The band gap and volume per atom of 6 crystals with the half-Heusler structure are shown below. They were computed with VASP 6.6.1 at the PBEsol+SOC level.

| crystal | band gap (eV) | volume per atom (Å³) |
|---|---|---|
| ScAuSn | 0.00 | 21.967 |
| LuAuSn | 0.00 | 23.395 |
| MgAuSn | 0.00 | 21.865 |
| ScPdSb | 0.23 | 20.777 |
| ScNiSb | 0.23 | 18.332 |
| ScPtSb | 0.52 | 20.936 |

The table shows a tendency. The larger the volume per atom, the smaller the band gap, in most cases. ScPtSb goes against this tendency when set beside ScNiSb. Its volume per atom is larger (20.936 Å³ against 18.332 Å³). Its band gap is larger (0.52 eV against 0.23 eV).